Computed band gap and formation energy for a set of crystals of space group Cc

Calculated values of band gap and formation energy are given for 14 crystals of space group Cc. All calculations were carried out in Quantum ESPRESSO at the PBEsol level.

| crystal | band gap (eV) | formation energy (eV/atom) |
|---|---|---|
| Si5GeSb8 | 0.000 | 0.291 |
| Si3Ge | 0.000 | 0.130 |
| In3AsP2 | 0.226 | -0.202 |
| Cu2GeS3 | 0.148 | -0.371 |
| Al2AsP | 1.330 | -0.504 |
| WMoN2 | 0.000 | -0.535 |
| Si3Ge3N8 | 3.323 | -0.706 |
| PtGeO3 | 0.386 | -0.815 |
| AlGa2N3 | 2.462 | -0.894 |
| GaBTeO2 | 1.005 | -1.183 |
| LiAgCO3 | 2.036 | -1.341 |
| HfSiN2O | 3.751 | -1.940 |
| ScBiO3 | 2.607 | -2.414 |
| ScInO3 | 2.466 | -2.528 |

At the upper end of the range of formation energy lies Si5GeSb8 with 0.291 eV/atom. At the lower end lies ScInO3 with -2.528 eV/atom. A tendency is seen for the formation energy to be lower where the band gap is larger. An exception to this tendency is Si3Ge3N8: its band gap is larger than that of LiAgCO3 (3.323 eV against 2.036 eV), yet its formation energy is higher (-0.706 eV/atom against -1.341 eV/atom). The 6 crystals that contain oxygen have a mean formation energy of -1.704 eV/atom, the remaining ones a mean of -0.349 eV/atom.